Calculations with PBEsol in the unnamed plane-wave code give the density and mean nearest-neighbour distance of the 11 crystals that contain indium shown in the table. The mean atomic mass column is derived from the formula of each crystal, not calculated.

```
crystal       structure  density (g/cm³)  mean nearest-neighbour distance (Å)  mean atomic mass (u)
Mg2AlInP2O10       P2_1              3.2                               1.6668                    26
Al5InAsN5          P3m1              4.3                               1.9418                    33
AlInAsP             R3m              4.3                               2.4297                    62
NaInO            P4/mmm              5.1                               2.2677                    51
GaInAg2Se4       P222_1              5.8                               2.5161                    90
GaInAg2TeSe3         P1              5.9                               2.5217                    96
BaMgIn3           I-4m2              5.9                               3.0398                   101
GaInO3             Pnma              7.3                               2.0162                    47
LuInPd            P-62m             10.8                               2.8165                   132
In3AuPd4          P-6m2             11.1                               2.7764                   121
InAu3Sb2         I4/mmm             11.7                               2.7699                   158
```

Of all entries, BaMgIn3 has the largest mean nearest-neighbour distance (3.0398 Å) and Mg2AlInP2O10 the smallest (1.6668 Å). A higher mean atomic mass mostly goes with a larger mean nearest-neighbour distance in this table. Compare InAu3Sb2 and BaMgIn3: the mean atomic mass is 158 u for InAu3Sb2 and 101 u for BaMgIn3, so InAu3Sb2 has the higher mean atomic mass. Its mean nearest-neighbour distance, however, is smaller: 2.7699 Å against 3.0398 Å.